Using VASP with DD-r2SCANH, we calculated the minimum direct gaps of 10 crystals that contain sulfur. The table summarizes the values. The crystal structures had been relaxed with HSE06 before these calculations were run. The mean atomic mass in the table is not a result of the calculations. It follows directly from the formula.

```
crystal    structure  minimum direct gap (eV)  mean atomic mass (u)
ZnS         P4_2/mnm                     3.95                  48.7
ZnCu2SiS4     Pmn2_1                     2.77                  43.6
Al2CuAsS2      I-4m2                     2.34                  42.8
BeS         P4_2/mnm                     5.56                  20.5
MgHgS2          P3m1                     2.16                  72.3
SnS2           Fd-3m                     2.52                  60.9
AlAuS2         I-42d                     2.19                  72.0
ZnS         wurtzite                     3.80                  48.7
SiS2           I-42d                     5.08                  30.7
CdS         wurtzite                     2.54                  72.2
```

The mean atomic mass and the minimum direct gap mostly move in opposite directions. A crystal with a higher mean atomic mass usually has a smaller minimum direct gap. Comparing ZnS (P4_2/mnm) with Al2CuAsS2 shows an exception. The mean atomic mass of ZnS (P4_2/mnm) is higher (48.7 u against 42.8 u), while its minimum direct gap is larger (3.95 eV against 2.34 eV). The largest minimum direct gap in the table belongs to BeS (5.56 eV), and the smallest belongs to MgHgS2 (2.16 eV).